**Notes on volume per atom, density of states near the Fermi level and density of crystals of space group Pm that contain germanium**

I ran SCAN calculations in VASP 6.6.1 for 6 crystals of space group Pm that contain germanium and collected their volume per atom, density of states near the Fermi level and density in the table below. I did not calculate the mean atomic mass. It is fixed by the formula of each crystal.

| crystal | volume per atom (Å³) | DOS within 0.2 eV of the Fermi level (states/eV per atom) | density (g/cm³) | mean atomic mass (u) |
|---|---|---|---|---|
| Ni2PdRuGe4 | 14.17 | 0.3 | 9.012 | 76.9 |
| PdPt2RuGe4 | 15.63 | 0.2 | 11.795 | 111.0 |
| NiPtSiGe | 13.90 | 0.3 | 10.586 | 88.6 |
| PdPtSiGe | 15.29 | 0.3 | 10.919 | 100.6 |
| PdPt3Si3Ge | 14.99 | 0.2 | 11.750 | 106.1 |
| Ni3PdSi3Ge | 12.80 | 0.2 | 7.127 | 54.9 |

There is no swap anywhere. The sequence by density matches the sequence by mean atomic mass entry for entry. The density ranges from 7.127 g/cm³ for Ni3PdSi3Ge to 11.795 g/cm³ for PdPt2RuGe4.